Using r2SCAN as implemented in the unnamed code, the effective hole mass, density and effective electron mass were computed for 13 crystals that contain arsenic. The table summarizes these values. The mean atomic mass is not a result of the calculations. It follows directly from the chemical formula.

```
crystal,mean atomic mass (u),hole mass (mₑ),density (g/cm³),electron mass (mₑ)
V4Fe4Bi3As (P-43m),94.08,1.051,9.67,0.7
Al3SbAs2 (Pm),58.76,0.262,3.91,0.3
AlGa10InAs2P10 (P1),54.11,0.228,4.22,0.3
La3Au3As4 (I-43d),130.73,1.237,9.13,0.2
AlGa4Sb3AsP (P1),77.71,0.128,5.01,0.2
RbPb2AsBr2 (P-6m2),122.43,0.454,6.03,0.2
AlGaBAs3 (P3m1),55.38,0.172,4.64,0.1
AlGa2In3As3P3 (P31m),69.05,0.187,4.73,0.1
Al2Ga2SbAs3 (Amm2),67.49,0.173,4.60,0.1
Ga4SbAsP2 (Amm2),67.19,0.153,4.88,0.1
In4AsP3 (P3m1),78.39,0.161,4.93,0.1
Mg3Cd3As4 (P-43m),70.98,0.159,4.83,0.1
GaIn5As3P3 (P31m),80.13,0.127,5.11,0.1
```

Among the crystals in the table, V4Fe4Bi3As has the highest density, at 9.67 g/cm³, and Al3SbAs2 the lowest, at 3.91 g/cm³. Crystals with a higher mean atomic mass tend to have a higher density as well, although the relation is not strict. A case that does not fit is that of AlGa2In3As3P3 and Ga4SbAsP2. The mean atomic mass is 69.05 u for AlGa2In3As3P3 and 67.19 u for Ga4SbAsP2, and the density is 4.73 g/cm³ and 4.88 g/cm³, so the crystal with the higher mean atomic mass here has the lower density. Despite its heavier atoms, AlGa2In3As3P3 has the lower density. Each atom of AlGa2In3As3P3 takes up 24.24 Å³, while each atom of Ga4SbAsP2 takes up 22.89 Å³, and this difference accounts for the result. Grouping the table shows a difference in density: a mean of 4.52 g/cm³ for the 6 crystals that contain aluminium, and 6.37 g/cm³ for the rest. It should be kept in mind that such calculations do not establish whether each of these crystals can be synthesized. Some are known only as theoretical structures.